Calculated formation energy, lattice parameter a and maximum atomic spin moment for crystals of space group F-43m that contain oxygen

Below are calculated formation energy, lattice parameter a and maximum atomic spin moment for 13 crystals of space group F-43m that contain oxygen. Method: PBE+U, program: VASP.

| crystal | formation energy (eV/atom) | a (Å) | max. spin moment of an atom (μB) |
|---|---|---|---|
| Mn5HgO8 | -1.756 | 8.844 | 4.6 |
| Mn4CdFeO8 | -1.819 | 8.759 | 4.2 |
| MnCdFe4O8 | -1.727 | 8.734 | 4.5 |
| Mn5ZnO8 | -1.941 | 8.651 | 4.5 |
| Cr4CdCoO8 | -2.125 | 8.626 | 3.0 |
| Mn4ZnFeO8 | -1.887 | 8.608 | 4.2 |
| Co5HgO8 | -1.211 | 8.339 | 2.7 |
| FeNi4CuO8 | -1.160 | 8.323 | 4.2 |
| CrNi4GeO8 | -1.611 | 8.322 | 1.8 |
| ZnNi5O8 | -1.130 | 8.299 | 2.0 |
| CdCo5O8 | -1.355 | 8.299 | 2.7 |
| CoNi5O8 | -1.116 | 8.264 | 3.0 |
| MnZnCo4O8 | -1.546 | 8.210 | 4.5 |

Mn5HgO8 has the largest lattice parameter a in the table at 8.844 Å, and MnZnCo4O8 the smallest at 8.210 Å. Crystals with a higher formation energy mostly have a smaller lattice parameter a, though not in every case. This does not hold for Mn5HgO8 and Cr4CdCoO8, though: the formation energy of Mn5HgO8 is higher (-1.756 eV/atom compared with -2.125 eV/atom), yet its lattice parameter a is larger than that of Cr4CdCoO8 (8.844 Å compared with 8.626 Å).